Computed formation energy, density and net spin moment per atom for a set of crystals of space group P6/mmm

Listed below are 21 crystals of space group P6/mmm with their formation energy, density and net spin moment per atom, calculated in VASP at the PBEsol level.

| crystal | formation energy (eV/atom) | density (g/cm³) | net moment per atom (μB) |
|---|---|---|---|
| GdCo5 | -0.0598 | 9.480 | 2.30 |
| SrNi5 | 0.0062 | 7.620 | 0.35 |
| HfMn6Ge6 | -0.3533 | 8.925 | 0.86 |
| LuCo5 | -0.1041 | 10.134 | 1.15 |
| FePb | 0.3303 | 11.412 | 1.12 |
| EuAg2Au3 | -0.3447 | 13.098 | 1.17 |
| FeGe | -0.2022 | 7.737 | 0.64 |
| TiCo6Si6 | -0.6691 | 6.391 | 0.04 |
| GdCu5 | -0.1742 | 9.099 | 1.20 |
| DyIr3B2 | -0.6822 | 15.957 | 0.80 |
| EuAg5 | -0.1693 | 9.422 | 1.19 |
| EuAu5 | -0.4408 | 15.510 | 1.16 |
| TmCo3Ag2 | 0.1968 | 9.992 | 0.72 |
| Gd2O3 | -3.3650 | 6.287 | 2.80 |
| LaMn3Si2 | -0.3969 | 6.597 | 0.90 |
| GdPt5 | -0.6764 | 17.615 | 1.15 |
| LaFe3Si2 | -0.4808 | 6.987 | 0.52 |
| MgGa6Co6 | -0.2441 | 7.934 | 0.24 |
| ThCo5 | -0.1351 | 10.815 | 1.00 |
| GdCo3Ni2 | -0.1549 | 9.492 | 1.94 |
| GdAg3Si2 | -0.1552 | 8.136 | 1.22 |

The net spin moment per atom is largest for Gd2O3, at 2.80 μB, and smallest for TiCo6Si6, at 0.04 μB. The table shows no clear relation between the net spin moment per atom and the density. The net spin moment per atom of LuCo5, 1.15 μB, is close to that of EuAu5, 1.16 μB. Their densities differ clearly: 10.134 g/cm³ against 15.510 g/cm³.